**Minimum direct gap and volume per atom of crystals of two elements**

We calculated minimum direct gap and volume per atom for 18 crystals of two elements. All values come from PBE+D3(BJ) calculations carried out in CP2K 2026.2.

| crystal | minimum direct gap (eV) | volume per atom (Å³) |
|---|---|---|
| GeO2 (P3_121) | 3.38 | 13.71 |
| Si3N4 (P6_3/m) | 4.43 | 10.45 |
| Ga2O3 (C2/m) | 1.99 | 10.90 |
| GaP (R-3m) | 1.19 | 20.41 |
| CuI (zinc blende) | 1.19 | 27.60 |
| SiC (P3m1) | 2.50 | 10.65 |
| SnS2 (I-42d) | 1.54 | 26.35 |
| SrF2 (fluorite) | 6.90 | 16.71 |
| AlN (NiAs type) | 5.17 | 8.38 |
| As2O3 (Fdd2) | 3.24 | 16.66 |
| MgS2 (R-3m) | 1.06 | 20.62 |
| Li2O (Pn-3m) | 3.29 | 11.60 |
| In2O3 (Ia-3) | 0.89 | 13.59 |
| ZnS (zinc blende) | 2.12 | 19.54 |
| InP (R-3m) | 0.58 | 25.92 |
| As2O3 (P-3m1) | 1.68 | 11.71 |
| Bi2Te3 (R-3m) | 0.24 | 34.04 |
| K2Te3 (Pnma) | 0.74 | 36.20 |

There is a general tendency for a larger volume per atom to go with a smaller minimum direct gap. A departure from this pattern is seen for SrF2 and Ga2O3. Their volumes per atom are 16.71 Å³ and 10.90 Å³, so SrF2 has the larger volume per atom, but the minimum direct gaps are 6.90 eV and 1.99 eV, so the minimum direct gap of SrF2 is larger.

The volume per atom ranges from 8.38 Å³ for AlN to 36.20 Å³ for K2Te3. SrF2 and As2O3 (Fdd2) have nearly the same volume per atom (16.71 Å³ and 16.66 Å³), yet their minimum direct gaps differ clearly: 6.90 eV and 3.24 eV.